### Sheets that contain tellurium: band gap and interlayer binding energy

For 7 sheets that contain tellurium, we calculated the band gap and interlayer binding energy with PBE+D3(BJ), running Quantum ESPRESSO. Here is what came out.

| crystal | form | band gap (eV) | binding energy of the two layers (J/m²) |
|---|---|---|---|
| Ge2P2Te | turned 180°, P over P | 0.000 | 1.21 |
| SnTeSe | parallel, Te over Te | 0.000 | 0.41 |
| BiSbTe2S | parallel, Te over Sb | 0.591 | 0.39 |
| Sb2Te2Se | parallel, Te over Sb | 0.394 | 0.38 |
| GaTe | turned 180°, Te over a hollow | 0.845 | 0.32 |
| InTe | turned 180°, Te over a hollow | 0.933 | 0.32 |
| Sb2Te3 | parallel, Te over Te | 0.553 | 0.25 |

As a rough rule here, the larger the band gap, the lower the interlayer binding energy. GaTe and Sb2Te3 go against this. The band gap of GaTe is larger (0.845 eV versus 0.553 eV), but its interlayer binding energy, 0.32 J/m², is higher than the 0.25 J/m² of Sb2Te3.